# Calculated effective electron mass and elastic constant C11 of crystals that contain germanium

Each row of the table is one of 7 crystals that contain germanium. The columns give the effective electron mass and elastic constant C11. All entries were obtained with PBE+D3(BJ) in VASP 6.6.1.

| crystal | electron mass (mₑ) | C11 (GPa) |
|---|---|---|
| Ge2CO2 (I-4m2) | 0.277 | 317.78 |
| CdGeBr6 (R3) | 0.539 | 33.96 |
| GeSn3Se4S4 (P3m1) | 0.461 | 118.33 |
| SiGeS4 (P-4m2) | 0.419 | 161.29 |
| CdGeCl6 (R3) | 1.023 | 38.90 |
| ZnGeBr6 (R3) | 0.551 | 44.69 |
| GeS2 (I-42d) | 0.718 | 45.62 |

Ge2CO2 has the highest elastic constant C11 of the table, 317.78 GPa. CdGeBr6 has the lowest, 33.96 GPa. Crystals with a larger effective electron mass mostly have a lower elastic constant C11. GeS2 and CdGeBr6 go against this tendency. GeS2 has the larger effective electron mass, 0.718 mₑ against 0.539 mₑ. Yet its elastic constant C11 is higher, 45.62 GPa against 33.96 GPa.